## Calculated maximum shift of a host atom and outward shift of the neighbours of point defects in crystals that contain nitrogen

The following table gives the calculated maximum shift of a host atom and outward shift of the neighbours of 11 point defects in crystals that contain nitrogen. The calculations were carried out with MACE-MPA-0 in MACE.

```
crystal     crystal structure                                             defect  max. shift of a host atom (Å)  mean outward shift of neighbours (Å)
Y2Sc2InN5                 R3m   Sc-on-Y antisite (site 2 of 2), cell of 30 atoms                          0.074                                -0.072
GaInAsN                   R3m                As-on-Ga antisite, cell of 28 atoms                          0.082                                -0.017
WMoN2                   P-6m2                 W-on-Mo antisite, cell of 36 atoms                          0.010                                -0.007
YScIn2N4                 Pmm2          N vacancy (site 1 of 4), cell of 31 atoms                          0.038                                 0.010
HfTaCN                    R3m                Hf-on-Ta antisite, cell of 28 atoms                          0.035                                 0.022
Zr2N                 P4_2/mnm                        N vacancy, cell of 23 atoms                          0.067                                 0.046
Si2GeN4                P2_1/m         Si vacancy (site 1 of 2), cell of 27 atoms                          0.210                                 0.048
Sn3N4                   Fd-3m         Sn vacancy (6-fold site), cell of 27 atoms                          0.232                                 0.137
Li3N                 P6_3/mmc                 Li-on-N antisite, cell of 24 atoms                          0.202                                 0.171
Al5GaIn2N8               P3m1  In-on-Al antisite (site 5 of 5), cell of 48 atoms                          0.220                                 0.214
AlN                  wurtzite                       Al vacancy, cell of 47 atoms                          0.254                                 0.218
```

At one end of the range lies the Al vacancy in AlN, with a maximum shift of a host atom of 0.254 Å, and at the other end lies the W-on-Mo antisite in WMoN2, with a maximum shift of a host atom of 0.010 Å. The maximum shift of a host atom and the outward shift of the neighbours are broadly related in the same sense, a larger maximum shift of a host atom usually going with a larger outward shift of the neighbours. Comparison of the Sc-on-Y antisite in Y2Sc2InN5 with the Hf-on-Ta antisite in HfTaCN shows a departure from this pattern. The maximum shift of a host atom of the Sc-on-Y antisite in Y2Sc2InN5 is larger (0.074 Å compared with 0.035 Å), whereas its outward shift of the neighbours is smaller (-0.072 Å compared with 0.022 Å).